Using PET-MAD-S 1.6 in UPET, we obtain the volume per atom, density and formation energy of 11 crystals of two elements. The table below lists the results. The mean atomic mass in the table is not a result of the calculations but follows from the formula.

```
crystal,mean atomic mass (u),volume per atom (Å³),density (g/cm³),formation energy (eV/atom)
PtW (P4/mmm),189.46,15.3,20.6,-0.198
Hf2Rh (I4/mcm),153.30,19.2,13.2,-0.615
Cu3Pt (Pmmm),96.43,12.6,12.7,-0.102
InAg (Pm),111.34,20.8,8.9,-0.013
Zr2Al (I4/mcm),69.81,21.3,5.4,-0.367
SiGe5 (I-4m2),65.21,22.4,4.8,0.003
CaAg (Cmcm),73.97,26.8,4.6,-0.308
Si3Ge5 (R3m),55.93,21.8,4.3,0.007
LaMg3 (Fm-3m),52.96,26.1,3.4,-0.126
Mg2Zn (antifluorite),38.00,22.2,2.8,0.052
CaMg3 (Fm-3m),28.25,26.1,1.8,-0.052
```

The volume per atom and the density largely run against each other: a larger volume per atom usually comes with a lower density. The tendency does not hold for CaAg and Mg2Zn. With 26.8 Å³ against 22.2 Å³, CaAg has the larger volume per atom, yet its density is higher: 4.6 g/cm³ against 2.8 g/cm³.

Although the atoms of CaAg take up more room than those of Mg2Zn, CaAg has the higher density. The mean atomic mass explains this: 73.97 u for CaAg against 38.00 u for Mg2Zn. For the crystals that contain magnesium, 3 in number, the mean volume per atom is 24.8 Å³, while the remaining crystals average 20.0 Å³.